### Crystals of space group P31c: density, volume per atom and band gap

For 17 crystals of space group P31c, the density, volume per atom and band gap were computed at the PBEsol level in VASP 6.6.1 and are listed here.

```
crystal     density (g/cm³)  volume per atom (Å³)  band gap (eV)
Si3As4                4.001                 22.77           0.23
Si3P4                 2.481                 19.90           0.71
Hf3Si3N8              6.547                 13.26           2.29
Si3Sb4                4.736                 28.61           0.00
Mg3SiGe2N6            3.945                 11.59           0.53
Zr3Si3N8              4.139                 13.47           2.01
Si3Ge3N8              4.315                 11.39           3.54
Si3N4                 3.160                 10.53           4.54
Ge3N4                 5.224                 12.44           2.24
Ge3Sb4                5.523                 30.28           0.00
AlGa2Ag3S6            5.191                 18.19           0.98
Sn3N4                 5.789                 16.89           0.29
Ge3P4                 3.814                 21.26           0.15
KAlGeO4               3.126                 15.38           3.80
Ge3As4                5.049                 24.32           0.00
KAlSnO4               3.394                 17.39           2.68
KAlSiO4               2.590                 14.49           4.52
```

Crystals with a larger band gap mostly had a smaller volume per atom, though not in every case. The trend did not hold for KAlSnO4 and Mg3SiGe2N6: KAlSnO4 had the larger band gap (2.68 eV, against 0.53 eV for Mg3SiGe2N6), but its volume per atom, 17.39 Å³, was larger than that of Mg3SiGe2N6, 11.59 Å³. For the 3 crystals that contain potassium, the mean band gap came to 3.67 eV, compared with 1.25 eV for the others. Along Si3N4 4.54 eV, Ge3N4 2.24 eV, Sn3N4 0.29 eV, with one element stepping down its group, each step lowered the band gap.